VASP calculations with r2SCAN gave the net spin moments per atom of the 10 crystals that contain barium in the table. All crystal structures had been relaxed with PBEsol before these calculations. The mean atomic mass is taken from the formula, not computed.

```
crystal        structure  net moment per atom (μB)  mean atomic mass (u)
Ba2FeTe3             P-6                      0.67                118.88
BaMn2Sb2          I4/mmm                      1.65                 98.15
BaMn2As2          I4/mmm                      0.91                 79.41
BaFe2P2Br2          C2/m                      0.58                 67.25
BaMn2P2           I4/mmm                      0.68                 61.83
Ba3VRhO7            I4mm                      0.03                 56.49
Ba2NbRuO6         P4/mmm                      0.12                 56.46
Ba4TiRuSn2O12     I4/mmm                      0.10                 56.38
Ba2NbFeO6         I4/mmm                      0.50                 51.94
BaY2NiO5            Immm                      0.22                 50.43
```

BaMn2Sb2 has the largest net spin moment per atom in the table (1.65 μB), and Ba3VRhO7 has the smallest net spin moment per atom (0.03 μB). Sorting by mean atomic mass roughly sorts by net spin moment per atom as well, with larger net spin moments per atom mostly among crystals of higher mean atomic mass. An exception: Ba3VRhO7 has a higher mean atomic mass than Ba2NbFeO6 (56.49 u against 51.94 u), yet its net spin moment per atom is smaller (0.03 μB against 0.50 μB). If the table is split, the 3 crystals that contain manganese come to a mean net spin moment per atom of 1.08 μB, the rest to 0.32 μB. In the series BaMn2P2 0.68 μB, BaMn2As2 0.91 μB, BaMn2Sb2 1.65 μB, where one element moves down its group, the net spin moment per atom rises at each step. These results say nothing about whether every crystal listed can be made. Some have only been proposed on paper.